The following table holds maximum atomic spin moment and volume per atom of 9 crystals of three elements, as computed with PBE+U in VASP 6.6.1. The mean atomic mass is not a calculated result. It follows directly from the formula.

| crystal | structure | mean atomic mass (u) | max. spin moment of an atom (μB) | volume per atom (Å³) |
|---|---|---|---|---|
| EuZnBr4 | I4_1/a | 89 | 6.7 | 31.02 |
| EuFe4Sn2 | Pnnm | 88 | 6.8 | 18.53 |
| Mn3PtO7 | P2_1/m | 43 | 3.8 | 11.32 |
| CdCo6O8 | I4/mmm | 40 | 2.6 | 13.67 |
| Nb2Mn4O9 | P-3c1 | 37 | 4.6 | 12.18 |
| Cr2SnO6 | Aea2 | 35 | 2.3 | 10.09 |
| CrCu2F6 | P4_2/mnm | 33 | 3.0 | 12.29 |
| Na2NiF4 | Pbam | 26 | 1.8 | 12.36 |
| Mg3Cr2O7 | Cmcm | 24 | 2.2 | 10.30 |

EuFe4Sn2 has the largest maximum atomic spin moment in the table, at 6.8 μB, and Na2NiF4 the smallest, at 1.8 μB. We see a general tendency for a larger maximum atomic spin moment to go with a higher mean atomic mass.

EuFe4Sn2 and EuZnBr4 do not fit the tendency. With the larger maximum atomic spin moment (6.8 μB against 6.7 μB), EuFe4Sn2 still has the lower mean atomic mass (88 u against 89 u). Among these crystals, 3 contain chromium. Their maximum atomic spin moment averages 2.5 μB, while the rest average 4.4 μB.